To get a feel for how such data can be read, we start from a table of 10 crystals that contain titanium. Their volume per atom and density were calculated with PBE+D4 in VASP 6.6.1. The values of mean atomic mass are not outcomes of the calculations but follow from the formula of each crystal.

```
crystal	structure	volume per atom (Å³)	density (g/cm³)	mean atomic mass (u)
TiB2	P6/mmm	8.30	4.6	23.16
TiC	rock salt	9.98	5.0	29.94
TiO2	rutile	10.47	4.2	26.62
TiO2	P4_2/mnm	10.47	4.2	26.62
TiC	WC type	10.61	4.7	29.94
TiO2	I4_1/amd	11.47	3.9	26.62
TiCo	CsCl type	12.92	6.9	53.40
BaTiO3	P4mm	13.14	5.9	46.64
TiSn	rock salt	21.36	6.5	83.29
TiTe2	CdI2 type	25.71	6.5	101.02
```

If we sort the table by density, TiCo comes out on top with 6.9 g/cm³, and TiO2 (I4_1/amd) sits at the bottom with 3.9 g/cm³. As a rule of thumb for this table, a higher density mostly comes with a higher mean atomic mass, even if not every pair of crystals follows it. The comparison of TiB2 with TiO2 (I4_1/amd) goes against the trend. Although TiB2 has the higher density of the two, 4.6 g/cm³ rather than 3.9 g/cm³, its mean atomic mass is lower: 23.16 u against 26.62 u. The atoms of TiO2 (I4_1/amd) weigh more than those of TiB2, yet TiO2 (I4_1/amd) is less dense. The explanation lies in the space they occupy: each atom of TiO2 (I4_1/amd) has 11.47 Å³, while in TiB2 it has 8.30 Å³. Since density is mean atomic mass over volume per atom, the extra room outweighs the extra mass. Averaged over the 4 crystals that contain oxygen, the density is 4.5 g/cm³. For all the other crystals, the average is 5.7 g/cm³.